**Computed values: band gaps of crystals that contain scandium**

VASP 6.6.1 was used with r2SCAN to calculate the band gaps of 13 crystals that contain scandium. The table gives the results. The structures used here come from an earlier relaxation with PBEsol. The mean atomic mass comes from the formula alone. No calculation is needed for it.

\begin{tabular}{lrrr}
\hline
crystal & structure & band gap (eV) & mean atomic mass (u) \\
\hline
ScGeSbSe4 & I-4m2 & 0.0 & 79.3 \\
NaScAl4 & Pm & 0.0 & 29.3 \\
La2ScAlO6 & R-3 & 5.0 & 44.6 \\
ScNbSi4 & F222 & 0.0 & 41.7 \\
ScN & rock salt & 0.3 & 29.5 \\
YSc2Ga3N6 & P3m1 & 1.2 & 39.3 \\
ScGaInN3 & Cm & 1.8 & 45.3 \\
ScRuB & P-62m & 0.0 & 52.3 \\
ScAg & CsCl type & 0.0 & 76.4 \\
La2ScInO6 & Fm-3m & 3.0 & 53.4 \\
LuSc2N3 & P-3m1 & 0.4 & 51.2 \\
ScAs & rock salt & 0.0 & 59.9 \\
ScGaN2 & P-6m2 & 0.8 & 35.7 \\
\hline
\end{tabular}

Knowing the band gap of a crystal in this table says little about its mean atomic mass.